Table of band gap and mean nearest-neighbour distance for single layers that contain selenium

Each of the 7 single layers that contain selenium in this table has its band gap and mean nearest-neighbour distance given, calculated with r2SCAN+D3(BJ) in the unnamed plane-wave code.

| crystal | band gap (eV) | mean nearest-neighbour distance (Å) |
|---|---|---|
| Sc4SeS5 | 1.591 | 2.485 |
| Zr3TiSe8 | 0.607 | 2.560 |
| ScSbTe2Se | 1.220 | 2.852 |
| GeSn2Se5S | 0.802 | 2.584 |
| ScAsTeSe2 | 0.451 | 2.731 |
| Sb4Te3Se2S | 0.842 | 2.872 |
| In4TeSeS2 | 1.832 | 2.583 |

Between the mean nearest-neighbour distance and the band gap there is no clear pattern here. The mean nearest-neighbour distance ranges from 2.485 Å for Sc4SeS5 up to 2.872 Å for Sb4Te3Se2S. The mean nearest-neighbour distance of GeSn2Se5S is 2.584 Å, that of In4TeSeS2 2.583 Å, close to each other. Yet the band gap is 0.802 eV for GeSn2Se5S and 1.832 eV for In4TeSeS2.